The table lists substitution energy and change in volume per atom for 6 point defects in crystals that contain scandium, all computed with SevenNet-0 in SevenNet.

```
crystal,crystal structure,defect,substitution energy (eV),change in volume (%)
ScAl,CsCl type,"In-doped, cell of 32 atoms",0.097,1.1
ScAl5N6,R3,"O-doped, cell of 24 atoms",-2.186,1.0
Sc2PCl3,P4/mmm,"Hf-doped, cell of 24 atoms",1.168,-0.1
ScGa2InO6,R3,"Zn-doped, cell of 40 atoms",1.417,-0.3
ScIn3N4,P-43m,"O-doped, cell of 32 atoms",-2.996,-0.4
ScNi2,cubic Laves,"Ta-doped, cell of 24 atoms",0.877,-0.8
```

I see no consistent link between the substitution energy and the change in volume per atom in these data. The substitution energy ranges from -2.996 eV for O-doped ScIn3N4 to 1.417 eV for Zn-doped ScGa2InO6. The defects are neutral, and their energies are for atoms exchanged with the pure elements.